Volume per atom, density and band gap of crystals that contain cadmium, calculated values

Below are 11 crystals that contain cadmium with their volume per atom, density and band gap. The values were calculated with PBE, using VASP 6.6.1.

| crystal | volume per atom (Å³) | density (g/cm³) | band gap (eV) |
|---|---|---|---|
| Ca2CdGeO5 (Pmm2) | 20.446 | 3.12 | 1.8 |
| Mg6ZnCdO8 (P4/mmm) | 10.330 | 4.54 | 1.3 |
| ZnCdSn4O6 (Cm) | 18.135 | 5.71 | 1.0 |
| In2CdTe4 (I-42m) | 37.054 | 5.46 | 0.5 |
| Zn2CdSnO4 (Amm2) | 15.972 | 5.53 | 0.3 |
| MgCd3O4 (P3m1) | 15.871 | 5.57 | 0.2 |
| Cd3P2 (Ia-3) | 24.379 | 5.44 | 0.0 |
| InCd3As2P (P-6m2) | 25.851 | 5.81 | 0.0 |
| Cd5Cu2 (P6_3/mmc) | 19.078 | 8.57 | 0.0 |
| Cd5Hg3SeS7 (R3m) | 26.886 | 5.66 | 0.0 |
| Cd6B2C3O3 (Pmm2) | 15.225 | 6.08 | 0.0 |

There is a tendency for the density to be lower in crystals whose band gap is larger. ZnCdSn4O6 and Cd3P2 go against this. The band gap of ZnCdSn4O6 is larger (1.0 eV against 0.0 eV), but its density is higher (5.71 g/cm³ against 5.44 g/cm³).